### Maximum atomic spin moments across crystals of space group C2/m that contain fluorine

The table lists the maximum atomic spin moments of 10 crystals of space group C2/m that contain fluorine, calculated with r2SCAN in VASP. Prior to these calculations, each structure was relaxed using PBE+U. Unlike the other columns, the mean atomic mass follows directly from the formula.

| crystal | max. spin moment of an atom (μB) | mean atomic mass (u) |
|---|---|---|
| Na2V2O3F2 | 1.75 | 25.98 |
| K2V2O3F2 | 1.75 | 29.56 |
| Rb2V2O3F2 | 1.75 | 39.87 |
| Ni3Pb2F10 | 1.76 | 52.03 |
| NiSn3O2F10 | 1.81 | 39.80 |
| KNaNiF5 | 2.16 | 26.97 |
| Ti2CoAgF11 | 2.79 | 31.43 |
| NaHf2CoF11 | 2.80 | 43.19 |
| Hf2FeAuF11 | 3.74 | 54.58 |
| K2LiMn3F12 | 3.74 | 26.55 |

In this table, mean atomic mass and maximum atomic spin moment show no clear relation. KNaNiF5 and K2LiMn3F12 have nearly the same mean atomic mass (26.97 u and 26.55 u) but clearly different maximum atomic spin moments (2.16 μB and 3.74 μB).